Results for crystals that contain platinum: shear modulus, Poisson's ratio and elastic constant C11

This entry records the shear modulus, Poisson's ratio and elastic constant C11 of 10 crystals that contain platinum. The values came from PBE calculations run in the unnamed plane-wave code. The mean atomic mass was added from the formula and did not come from the calculations.

```
crystal   structure  shear modulus (GPa)  Poisson's ratio  C11 (GPa)  mean atomic mass (u)
Li2CdPt       F-43m                   12            0.416       67.7                  80.3
AuPtSn2       P-3m1                   25            0.376      116.9                 157.4
HfPtBi         I4mm                   30            0.339      155.9                 194.2
In2Pt        I4/mcm                   32            0.340      132.4                 141.6
FeHgPt2      P4/mmm                   42            0.379      245.7                 161.6
ScPt      CsCl type                   42            0.362      177.6                 120.0
LaAl3Pt        I4mm                   44            0.294      144.7                  83.0
Cu3Pt    Cu3Au type                   55            0.351      210.6                  96.4
Al2CoPt      P4/mmm                   66            0.336      213.6                  77.0
Al3NiPt        P3m1                   78            0.266      229.2                  66.9
```

The table showed a tendency for the shear modulus to be higher in crystals whose elastic constant C11 was higher. FeHgPt2 and Cu3Pt were one exception. Although FeHgPt2 had the higher elastic constant C11 (245.7 GPa, against 210.6 GPa for Cu3Pt), its shear modulus of 42 GPa was lower than the 55 GPa of Cu3Pt.